For 8 platinum-doped crystals we compute the change in volume per atom, distance to the site's neighbours and density of states near the Fermi level with r2SCAN, using VASP, and collect the results in the table below.

<table>
<tr><th>crystal</th><th>crystal structure</th><th>defect</th><th>change in volume (%)</th><th>mean distance to neighbours (Å)</th><th>DOS within 0.4 eV of the Fermi level (states/eV per atom)</th></tr>
<tr><td>NbN</td><td>WC type</td><td>Pt-doped, cell of 36 atoms</td><td>0.49</td><td>2.411</td><td>0.13</td></tr>
<tr><td>LaAl3Au</td><td>I4mm</td><td>Pt-doped, cell of 25 atoms</td><td>-0.40</td><td>2.479</td><td>0.30</td></tr>
<tr><td>Ta2Ni</td><td>I4/mcm</td><td>Pt-doped, cell of 24 atoms</td><td>1.75</td><td>2.657</td><td>0.83</td></tr>
<tr><td>V3Ir</td><td>Pm-3n</td><td>Pt-doped, cell of 32 atoms</td><td>0.22</td><td>2.681</td><td>0.77</td></tr>
<tr><td>Ir</td><td>fcc</td><td>Pt-doped, cell of 27 atoms</td><td>0.28</td><td>2.748</td><td>0.88</td></tr>
<tr><td>OsMo3</td><td>Pm-3n</td><td>Pt-doped, cell of 32 atoms</td><td>0.15</td><td>2.807</td><td>0.94</td></tr>
<tr><td>HfPd2</td><td>I4/mmm</td><td>Pt-doped, cell of 27 atoms</td><td>0.12</td><td>2.832</td><td>0.50</td></tr>
<tr><td>Nb</td><td>bcc</td><td>Pt-doped, cell of 32 atoms</td><td>-0.93</td><td>2.849</td><td>1.24</td></tr>
</table>

As a rule, though not without exception, the crystals with the larger distance to the site's neighbours also show the higher density of states near the Fermi level. Compare Pt-doped HfPd2 with Pt-doped Ta2Ni. The distance to the site's neighbours of Pt-doped HfPd2 is larger (2.832 Å against 2.657 Å), while its density of states near the Fermi level is lower (0.50 states/eV per atom against 0.83 states/eV per atom). Among these crystals, Pt-doped Nb has the largest distance to the site's neighbours, 2.849 Å, and Pt-doped NbN the smallest, 2.411 Å.